### Table of change in volume per atom and distance to the site's neighbours for lanthanum-doped crystals that contain oxygen

Calculations with MACE-MPA-0 in MACE gave the change in volume per atom and distance to the site's neighbours of 7 lanthanum-doped crystals that contain oxygen shown in the table.

```
crystal    crystal structure                                                               defect  change in volume (%)  mean distance to neighbours (Å)
CdO                 wurtzite                                           La-doped, cell of 36 atoms                   0.9                           2.3097
HfO2                P4_2/nmc                                           La-doped, cell of 24 atoms                  10.0                           2.3915
ZrO2                    Ccce  La-doped, +1.5% biaxial strain in the (110) plane, cell of 24 atoms                   2.5                           2.4030
Y3TaO7                  Cmcm                                           La-doped, cell of 44 atoms                   1.0                           2.5646
BaSrVSbO6              F-43m                                           La-doped, cell of 40 atoms                   0.5                           2.7946
SrTaNO2                 C2/m                                           La-doped, cell of 40 atoms                  -0.3                           2.8438
Ba2CaMoO6               I4/m                                           La-doped, cell of 30 atoms                  -0.6                           2.9444
```

In most cases, the larger the distance to the site's neighbours, the smaller the change in volume per atom. La-doped ZrO2 departs from the tendency relative to La-doped CdO: distance to the site's neighbours 2.4030 Å against 2.3097 Å, change in volume per atom 2.5 % against 0.9 %. Its change in volume per atom is thus larger although its distance to the site's neighbours is larger. La-doped HfO2 and La-doped ZrO2 have nearly the same distance to the site's neighbours (2.3915 Å and 2.4030 Å) but clearly different change in volume per atom (10.0 % and 2.5 %).